Calculated outward shift of the neighbours and maximum shift of a host atom for point defects in crystals that contain tantalum

Below are outward shift of the neighbours and maximum shift of a host atom of 8 point defects in crystals that contain tantalum. All values come from CHGNet 0.3.0 calculations run in the chgnet package.

| crystal | crystal structure | defect | mean outward shift of neighbours (Å) | max. shift of a host atom (Å) |
|---|---|---|---|---|
| TaMoSe2S2 | – | Mo-on-Se antisite, sheet, cell of 36 atoms | 0.367 | 0.943 |
| Li2TaNbO6 | R3 | Li-on-Nb antisite, cell of 40 atoms | 0.207 | 0.411 |
| ScTaSi2O8 | I-4m2 | Ta vacancy, cell of 47 atoms | 0.168 | 0.270 |
| La2TaNbO8 | P2 | La vacancy (site 2 of 2), cell of 23 atoms | 0.141 | 0.234 |
| Ta2VO6 | P4_2/mnm | V vacancy, cell of 35 atoms | 0.087 | 0.125 |
| TaNbCo4 | F-43m | Nb-on-Co antisite, cell of 24 atoms | 0.050 | 0.142 |
| Ta2Nb3N5 | P-6m2 | Ta vacancy, cell of 39 atoms | 0.049 | 0.109 |
| Lu2TaNbO8 | P2 | Nb-on-Lu antisite (site 2 of 2), cell of 24 atoms | −0.061 | 0.097 |

The outward shift of the neighbours spans −0.061 Å (the Nb-on-Lu antisite in Lu2TaNbO8) to 0.367 Å (the Mo-on-Se antisite in TaMoSe2S2). Where the maximum shift of a host atom is larger, the outward shift of the neighbours is larger in most cases. Not every pair follows this. For the Nb-on-Co antisite in TaNbCo4 the maximum shift of a host atom is 0.142 Å, for the V vacancy in Ta2VO6 it is 0.125 Å, yet the outward shift of the neighbours of the Nb-on-Co antisite in TaNbCo4, at 0.050 Å, is smaller than the 0.087 Å of the V vacancy in Ta2VO6.